The 10 crystals that contain titanium in the table are listed with their elastic constant C11, elastic constant C44 and Poisson's ratio. These were obtained from calculations with PET-MAD-S 1.6 in UPET.

| crystal | structure | C11 (GPa) | C44 (GPa) | Poisson's ratio |
|---|---|---|---|---|
| TiMoN2 | P3m1 | 287.86 | 2.8 | 0.4321 |
| TiAlAgRu | I-4m2 | 198.00 | 68.6 | 0.3833 |
| ScTiIr4 | F-43m | 342.07 | 108.5 | 0.3292 |
| TiVSi2 | R-3m | 203.32 | 112.4 | 0.2950 |
| HfTiTaN3 | P3m1 | 379.13 | 175.6 | 0.2849 |
| TiMo3CN3 | P3m1 | 429.90 | 175.4 | 0.2465 |
| Ti6CN5 | P-3m1 | 455.79 | 188.3 | 0.2382 |
| MgTi4InC2 | P-6m2 | 237.26 | 62.6 | 0.2128 |
| Ti3TaC4 | Pm-3m | 539.46 | 152.3 | 0.2111 |
| ScTiN2 | R-3m | 451.37 | 181.2 | 0.2051 |

Crystals with a higher Poisson's ratio mostly have a lower elastic constant C11. An exception: HfTiTaN3, with a higher Poisson's ratio than MgTi4InC2 (0.2849 against 0.2128), has an elastic constant C11 of 379.13 GPa, which is higher than the 237.26 GPa of MgTi4InC2.